**Computed values of volume per atom and density for crystals of space group F-43m that contain carbon**

For this report I calculated the volume per atom and density of 13 crystals of space group F-43m that contain carbon with PBE, using VASP, and the results are collected in the table. Unlike the other columns, the mean atomic mass comes from the formula and not from the calculations.

```
crystal,mean atomic mass (u),volume per atom (Å³),density (g/cm³)
C5N,12.3,8.19,2.5
Sn2C3,54.7,21.30,4.3
SnC4,33.4,11.70,4.7
Ti5C,41.9,15.86,4.4
Zr4C,75.4,24.69,5.1
Si4C3,21.2,14.68,2.4
Si2C,22.7,17.78,2.1
Ta5C,152.8,18.51,13.7
Hf5C3,116.1,25.32,7.6
SiC5,14.7,9.52,2.6
W2MoC4,73.1,11.43,10.6
WSi4C,51.4,13.04,6.5
RbHfC4,52.0,12.45,6.9
```

I found the largest volume per atom for Hf5C3, at 25.32 Å³, while the smallest belongs to C5N, at 8.19 Å³. In general I found that a higher mean atomic mass goes together with a larger volume per atom, but not in every case. I noticed at least one case that does not fit. With 73.1 u, the mean atomic mass of W2MoC4 is higher than the 22.7 u of Si2C, but the volume per atom of W2MoC4 is smaller, at 11.43 Å³ against 17.78 Å³.